**Crystals that contain tin: maximum zone-centre phonon frequency without LO shift, mean nearest-neighbour distance, minimum optical phonon frequency and minimum direct gap**

Given below are maximum zone-centre phonon frequency without LO shift, mean nearest-neighbour distance, minimum optical phonon frequency and minimum direct gap of 7 crystals that contain tin, as calculated with PBEsol using the unnamed plane-wave code.

```
crystal,structure,"max. phonon at Γ, no LO shift (cm⁻¹)",mean nearest-neighbour distance (Å),min. optical phonon at Γ (cm⁻¹),minimum direct gap (eV)
SnC2O6,C222,1164.3,1.44,-270,2.3
SiSn3O8,Cmmm,781.0,1.91,119,1.3
SnO2,P3_221,760.2,1.95,96,1.8
HfSnPb2O6,Pmm2,728.1,2.13,-67,2.4
SiSn,P6_3mc,346.9,2.59,35,0.3
Sn2SeS3,R-3m,307.3,2.60,53,0.6
BaSnS3,P6_3/mmc,341.6,2.72,-56,0.4
```

BaSnS3 has the largest mean nearest-neighbour distance in the table, at 2.72 Å. SnC2O6 has the smallest, at 1.44 Å. Where the mean nearest-neighbour distance is larger, the maximum zone-centre phonon frequency without LO shift is usually lower. Compare BaSnS3 (mean nearest-neighbour distance 2.72 Å, maximum zone-centre phonon frequency without LO shift 341.6 cm⁻¹) with Sn2SeS3 (mean nearest-neighbour distance 2.60 Å, maximum zone-centre phonon frequency without LO shift 307.3 cm⁻¹). BaSnS3 has the larger mean nearest-neighbour distance, yet the higher maximum zone-centre phonon frequency without LO shift.

In the phonon table, an imaginary frequency is listed as a negative value. Such a mode means that the structure is unstable as given.